This table gives densities for 11 crystals that contain tantalum. The values are not measured. They were calculated with PBE, using VASP. The column with the mean atomic mass was not calculated. It is obtained from the formula of each crystal.

| crystal | structure | density (g/cm³) | mean atomic mass (u) |
|---|---|---|---|
| Ta5Si | F-43m | 13.78 | 155.47 |
| Ta2Ag | cubic Laves | 13.52 | 156.59 |
| Ta3N4 | Pm-3m | 12.52 | 85.55 |
| TaW2Ge3 | P6/mmm | 12.04 | 127.75 |
| Ta4O | P6/mmm | 11.58 | 147.96 |
| Ta2N3 | Ia-3 | 11.37 | 80.78 |
| TaTlH4 | P4/mmm | 9.15 | 64.89 |
| BaTaH5 | P4/mmm | 6.72 | 46.19 |
| TaSi5 | P6/mmm | 6.01 | 53.56 |
| Sc3Ta | P6_3/mmc | 5.93 | 78.95 |
| TaBr5 | P6/mmm | 4.94 | 96.75 |

The table shows a tendency for the mean atomic mass to increase with the density. Some crystals do not fit this tendency. TaTlH4 and TaBr5 do not follow this tendency. TaTlH4 has the higher density (9.15 g/cm³ against 4.94 g/cm³), but its mean atomic mass is lower (64.89 u against 96.75 u). Compare the two quantities that make up density. The mean atomic mass is larger for TaBr5, which on its own would raise its density. The volume per atom, 32.5 Å³ for TaBr5 against 11.8 Å³ for TaTlH4, is also larger, and this effect is stronger. That is why TaBr5 is the less dense of the two. Likewise, Ta3N4 does not follow the tendency when set against Ta4O. With 12.52 g/cm³, Ta3N4 has the higher density, while Ta4O has 11.58 g/cm³. The mean atomic mass of Ta3N4, however, is lower: 85.55 u, where Ta4O has 147.96 u. Ta4O is less dense than Ta3N4 even though its atoms are heavier. The reason is that its atoms take up more room: the volume per atom is 21.2 Å³ for Ta4O and 11.3 Å³ for Ta3N4. Density is the mean atomic mass divided by the volume per atom, so the larger volume outweighs the heavier atoms. The density is highest for Ta5Si, at 13.78 g/cm³, and lowest for TaBr5, at 4.94 g/cm³.